## Density and Fermi velocity in a set of crystals that contain nickel

Using PBEsol in VASP, the density and Fermi velocity were calculated for 10 crystals that contain nickel, and these values make up the table below.

| crystal | structure | density (g/cm³) | mean Fermi velocity (×10⁵ m/s) |
|---|---|---|---|
| ScInNi2 | Heusler | 7.78 | 4.94 |
| InNiAg | I4mm | 9.92 | 6.88 |
| NbNiCu2 | F-43m | 9.07 | 2.51 |
| CrNiP2 | P-3m1 | 5.91 | 2.81 |
| Fe3Ni | R-3m | 8.52 | 2.98 |
| Ni2CuAg | F-43m | 9.82 | 1.67 |
| Ti3Ni | R-3m | 5.63 | 2.33 |
| AlNiCuIr | Pmmm | 11.56 | 3.76 |
| NiPd | P4/nmm | 10.92 | 2.67 |
| Fe2CoNi | Cmmm | 8.84 | 2.81 |

In this table, the density and the Fermi velocity do not seem to be related in any clear way. Among the 3 crystals that contain copper, the density averages 10.15 g/cm³, whereas the other crystals average 8.22 g/cm³. Although the density of InNiAg (9.92 g/cm³) is almost equal to that of Ni2CuAg (9.82 g/cm³), the two crystals differ clearly in Fermi velocity, with 6.88 ×10⁵ m/s and 1.67 ×10⁵ m/s.